Data brief on crystals of space group I4/mcm: lattice parameter a and bulk modulus

I ran MACE-MPA-0 calculations in MACE 0.3.16 on 12 crystals of space group I4/mcm, and the table below collects their lattice parameter a and bulk modulus.

```
crystal    a (Å)  bulk modulus (GPa)
La3In4I    8.813                51.4
BaCu2B2O6  9.161                55.6
RbInS2     8.183                21.9
Ca3TiO5    6.610                88.0
Ba3AlO5    7.398                67.5
Th2Pd      7.325                81.1
Ba5Si3     8.514                27.4
Mg2Ni      6.290                59.1
In2Ni      6.417                71.9
CsInS2     8.525                20.1
Ba4NaBi3O  8.825                24.2
Sr3TiO5    7.005                71.9
```

On the whole, a higher bulk modulus mostly comes with a smaller lattice parameter a here. BaCu2B2O6 and RbInS2 do not fit the tendency. With 55.6 GPa against 21.9 GPa, BaCu2B2O6 has the higher bulk modulus, while its lattice parameter a of 9.161 Å is larger than the 8.183 Å of RbInS2. Likewise, Th2Pd and Mg2Ni do not follow the pattern. The higher bulk modulus belongs to Th2Pd (81.1 GPa vs. 59.1 GPa for Mg2Ni), while the lattice parameter a of Th2Pd, 7.325 Å, is larger than that of Mg2Ni, 6.290 Å. The bulk modulus is highest for Ca3TiO5 and lowest for CsInS2, at 88.0 GPa and 20.1 GPa respectively.